Calculated mean nearest-neighbour distances across crystals of four elements

Using LDA in Quantum ESPRESSO, we calculated the mean nearest-neighbour distances of 18 crystals of four elements, and the results are listed below. Mean atomic mass needs no calculation of the crystal. It is fixed by the formula. Keep in mind that a calculation like this cannot show whether each crystal can be made. Some are known only on paper.

```
crystal      structure  mean nearest-neighbour distance (Å)  mean atomic mass (u)
Sn3TeSeS          P3m1                               2.9275                    99
Cu3Ag2PdSn2         Pm                               2.6835                    94
Y6AlPbC2        P4/mmm                               2.5950                    79
TiTaAl3Co         Amm2                               2.5949                    61
La2Pd4AsP3        Amm2                               2.5233                    87
AlGaNi12Si2     I4/mmm                               2.4110                    54
CaMg2SbN        P4/mmm                               2.3802                    45
TiNbAlC          P-3m1                               2.2966                    45
Zr2HfNbN4        P-6m2                               2.2174                    64
ZrHfMoN3          P3m1                               2.1804                    68
Na2TaNbO6       P4/mmm                               2.1206                    42
V2W3C2N3            Pm                               2.1070                    72
Mo2AsPO           P2/m                               2.0752                    63
YSc2InO6            R3                               2.0617                    39
B3SbAsP           Imm2                               2.0496                    43
Nb2Cr2CN          P4mm                               2.0274                    53
ScGa2InN4        P-42m                               1.9874                    44
TaNbV2O8            Pm                               1.9088                    42
```

At the top end of the mean nearest-neighbour distance range sits Sn3TeSeS with 2.9275 Å, and at the bottom end sits TaNbV2O8 with 1.9088 Å. Crystals with a higher mean atomic mass tend to have a larger mean nearest-neighbour distance as well, though there are exceptions. Counterexample: V2W3C2N3, mean atomic mass 72 u, mean nearest-neighbour distance 2.1070 Å, against AlGaNi12Si2, mean atomic mass 54 u, mean nearest-neighbour distance 2.4110 Å. The mean atomic mass is higher for V2W3C2N3, the mean nearest-neighbour distance smaller. Nb2Cr2CN also breaks the pattern relative to Na2TaNbO6. With 53 u, its mean atomic mass is higher than the 42 u of Na2TaNbO6, while its mean nearest-neighbour distance is smaller, at 2.0274 Å compared with 2.1206 Å.